The table lists the net spin moments per atom of 10 crystals of three elements, calculated with r2SCAN+rVV10 in the unnamed plane-wave code. The crystal structures were relaxed beforehand with r2SCAN. The mean atomic mass follows directly from the formula.

```
crystal          structure  net moment per atom (μB)  mean atomic mass (u)
MnHO2               Pmn2_1                       1.0                    22
SrFeO3    cubic perovskite                       0.8                    38
RbFeBr4             P4/mmm                       0.0                    77
NbVO4               I4_1md                       0.3                    35
InFe2Pb               Imm2                       1.2                   108
MnCd3S4               Pmm2                       0.0                    65
BaFeO3    cubic perovskite                       0.8                    48
MnCd3Se4              Pmm2                       0.0                    89
Ca2Cr2O5              Pbam                       0.7                    29
NaCrS2                R-3m                       0.8                    35
```

These data show no clear trend of mean atomic mass with net spin moment per atom.